Using VASP 6.6.1 with AM05, the mean nearest-neighbour distance, band gap, refractive index and static permittivity were calculated for 6 crystals that contain calcium. The table below shows what came out.

```
crystal  structure  mean nearest-neighbour distance (Å)  band gap (eV)  long-wavelength refractive index  static relative permittivity
CaCl2     fluorite                                2.892           4.84                               1.8                            11
CaS      rock salt                                2.829           2.24                               2.3                            12
SrCaO2      P4/mmm                                2.491           3.26                               2.0                            36
CaO      rock salt                                2.391           3.58                               2.0                            17
CaF2      fluorite                                2.358           7.38                               1.5                             9
Ca2SiO4     I4/mmm                                1.938           4.35                               1.9                            16
```

There is a tendency in the table: where the band gap is larger, the refractive index is usually lower. It is a tendency, not a strict law, so some crystals may not follow it. The crystal with the largest band gap is CaF2 (7.38 eV), and the one with the smallest band gap is CaS (2.24 eV).